Calculated net spin moment per atom and density of states near the Fermi level of films that contain platinum

The net spin moment per atom and density of states near the Fermi level shown here for 8 films that contain platinum come from WC calculations run in FLEUR. The crystal structures were relaxed with PBEsol before these calculations.

| crystal | crystal structure | film | net moment per atom (μB) | DOS within 0.2 eV of the Fermi level (states/eV per atom) |
|---|---|---|---|---|
| Fe3Pt(111) | Cu3Au type | 4.2 Å | 2.22 | 1.26 |
| FePt(110) | P4/mmm | 3.8 Å | 1.78 | 0.96 |
| FeCoPt2(110) | – | 8 Å, Co at the surface | 1.42 | 1.08 |
| FeNiPt2(110) | – | 8 Å, Ni at the surface | 1.12 | 0.86 |
| Co4Pt2Rh3(001) | – | 12 Å, Pt at the surface | 0.92 | 1.47 |
| Co3Pt2Si(110) | – | 11 Å, Si at the surface | 0.79 | 1.22 |
| Ni5Pd3Pt2(110) | – | 9 Å, Pt at the surface | 0.54 | 1.63 |
| VPtSi(110) | – | 8 Å, Si at the surface | 0.26 | 0.85 |

The net spin moment per atom doesn't follow the density of states near the Fermi level in any obvious pattern across this table. Fe3Pt(111) comes out on top for net spin moment per atom with 2.22 μB, while VPtSi(110) sits at the bottom with 0.26 μB.